## Band gap and effective hole mass for a set of crystals that contain calcium

For 16 crystals that contain calcium, the table shows the band gap and effective hole mass. These were obtained from SCAN calculations in VASP.

```
crystal             band gap (eV)  hole mass (mₑ)
CaMgCo4S8 (F-43m)             1.4            5.06
CaCo2S4 (spinel)              1.5            4.41
CaCl2 (rutile)                5.9            2.07
CaMgC4 (Cmmm)                 2.3            1.40
Ca2GeO4 (I4/mmm)              3.8            1.28
CaTiO3 (Amm2)                 2.6            1.28
CaCN2 (R-3m)                  3.9            0.86
CaZrAl2O6 (P4/mmm)            2.2            0.79
CaMg2S3 (P-3m1)               3.3            0.56
CaS (rock salt)               2.8            0.52
Ca2Mg4Se3S3 (P2/c)            2.9            0.52
Ca2Mg4Se3S3 (P2/m)            3.1            0.48
CaSe (rock salt)              2.5            0.43
Ca3SbCl3 (Pm-3m)              2.2            0.39
Ca2TeSe (P4/mmm)              2.2            0.38
CaTe (rock salt)              1.9            0.35
```

Of all crystals in the table, CaCl2 has the largest band gap, at 5.9 eV. The smallest band gap belongs to CaMgCo4S8, at 1.4 eV. For these crystals, the band gap and the effective hole mass appear unrelated. Consider CaS 2.8 eV, CaSe 2.5 eV, CaTe 1.9 eV. Only one element changes, going down its group. The band gap drops each time.